### Crystals of three elements: Young's modulus, elastic constant C13 and mean nearest-neighbour distance

For 9 crystals of three elements, the table gives the Young's modulus, elastic constant C13 and mean nearest-neighbour distance that UPET 0.3.1 yields at the PET-OMat-S level.

```
crystal   structure  Young's modulus (GPa)  C13 (GPa)  mean nearest-neighbour distance (Å)
TiW5N6        P-31m                  575.2     176.97                                 2.19
Ru2SiGe      P4/mmm                  253.4     126.06                                 2.59
AlFe3O6          R3                  245.1     121.49                                 1.95
ScTaFe4      P6_3mc                  159.1      52.63                                 2.55
Zr3Hf2Ga      P-6m2                  118.0      57.38                                 3.06
GaFe3Bi        R-3m                  116.6      46.72                                 2.58
CoNiGe4        R-3m                   91.4     103.58                                 2.44
Ag4WO4       I4/mmm                   37.2      69.16                                 2.13
InTlTe2      I4/mcm                   20.3       8.64                                 3.06
```

Where the elastic constant C13 is higher, the Young's modulus is usually higher too. One exception involves CoNiGe4 and ScTaFe4. The elastic constant C13 of CoNiGe4 is higher (103.58 GPa against 52.63 GPa), but its Young's modulus is lower (91.4 GPa against 159.1 GPa). The table places TiW5N6 at the top in elastic constant C13, with 176.97 GPa, and InTlTe2 at the bottom, with 8.64 GPa.